# Numerical results for crystals of four elements: band gap and shear modulus

The following table holds the band gap and shear modulus of 14 crystals of four elements. The values come from calculations in VASP with LDA.

```
crystal              band gap (eV)  shear modulus (GPa)
Sr2ZrSnO6 (Fm-3m)            4.356                95.99
NaLaTi2O6 (Pmm2)             1.932               102.83
SiGeSe2S2 (C2)               1.454                16.10
TaAlPb2O6 (P4/mmm)           1.296               116.27
NaAlSeS (R3m)                0.872                 7.23
MgZrTlIr (F-43m)             0.688                36.55
YScAl2N4 (P2/m)              0.475               136.98
ZrHfNi2Sn2 (R3m)             0.454                85.79
Ga3SbAsP (Imm2)              0.295                42.61
AlCuSeS (R3m)                0.254                31.06
TiCoNi2Si2 (Pmc2_1)          0.000                57.75
FeCoRuSi (F-43m)             0.000               103.06
Li5ScTeN2 (P4/mmm)           0.000                35.56
ZrMoCN (P3m1)                0.000               160.67
```

In the table, the shear modulus of ZrMoCN (160.67 GPa) is the highest, and that of NaAlSeS (7.23 GPa) the lowest. Ordering the crystals by band gap gives no recognisable order in the shear modulus.